Calculated estimated Vickers hardness, elastic constant C33 and volume per atom for a set of crystals that contain silicon

For 11 crystals that contain silicon, estimated Vickers hardness, elastic constant C33 and volume per atom were calculated with GFN1-xTB in tblite and are tabulated below.

| crystal | structure | estimated Vickers hardness (GPa) | C33 (GPa) | volume per atom (Å³) |
|---|---|---|---|---|
| SiSn2 | P3m1 | 2.79 | 93 | 29.8 |
| Si2GeSn3 | P3m1 | 3.28 | 102 | 27.7 |
| Si2Ge5Sn3 | R3m | 3.75 | 119 | 26.0 |
| SiGe7 | P3m1 | 5.15 | 127 | 24.0 |
| Si5Ge4Sn3 | P3m1 | 4.28 | 131 | 25.3 |
| Si5Ge6Sn | P3m1 | 5.07 | 134 | 23.9 |
| Si3Ge3SnC | R3m | 4.04 | 138 | 20.3 |
| SiGe | P-3m1 | 5.69 | 154 | 23.1 |
| Si9Sn | R3m | 5.87 | 156 | 22.8 |
| Si5SnC6 | R3 | 17.98 | 436 | 11.6 |
| SiC7 | P3m1 | 47.97 | 1012 | 6.8 |

Among these crystals, SiC7 shows the highest elastic constant C33 and SiSn2 the lowest, with 1012 GPa and 93 GPa. Volume per atom and elastic constant C33 tend to move in opposite directions across the table. Compared with SiGe7, Si5Ge4Sn3 has a larger volume per atom, 25.3 Å³ against 24.0 Å³, but a higher elastic constant C33, 131 GPa against 127 GPa. Crystals that contain carbon (3 in total) average 529 GPa in elastic constant C33, the others 127 GPa.